Calculated quantities: maximum atomic spin moment and density of states near the Fermi level. Set: 11 point defects in crystals that contain sulfur. Method: rVV10. Program: VASP.

| crystal | crystal structure | defect | max. spin moment of an atom (μB) | DOS within 0.4 eV of the Fermi level (states/eV per atom) |
|---|---|---|---|---|
| Pt5Se8S2 | Cm | Cr-doped, cell of 30 atoms | 2.772 | 0.228 |
| TaWSe3S | P3m1 | Fe-doped, cell of 24 atoms | 1.930 | 0.516 |
| NbFeS4 | P-6m2 | H interstitial, cell of 25 atoms | 1.775 | 0.667 |
| NbVMo2S8 | P-6m2 | V interstitial, cell of 37 atoms | 1.723 | 0.396 |
| VPtSnS6 | Cm | S vacancy (next to 2 Sn and 1 V), cell of 26 atoms | 1.665 | 0.370 |
| TaS2 | R3m | V-doped, cell of 24 atoms | 1.221 | 0.466 |
| NbVS4 | P-6m2 | W-doped, cell of 24 atoms | 0.892 | 0.512 |
| V3WTe4S4 | P3m1 | 25% I | 0.801 | 0.459 |
| VMoTe3S | P3m1 | Br-doped, cell of 24 atoms | 0.727 | 0.357 |
| Co3Cu3Se2S4 | P3m1 | 16.7% Cl | 0.718 | 0.764 |
| GaNiS2Br2 | Pmm2 | S interstitial, cell of 25 atoms | 0.182 | 0.294 |

Density of states near the Fermi level and maximum atomic spin moment do not follow each other in any evident way here. The largest maximum atomic spin moment in the table belongs to Cr-doped Pt5Se8S2 (2.772 μB), the smallest to the S interstitial in GaNiS2Br2 (0.182 μB).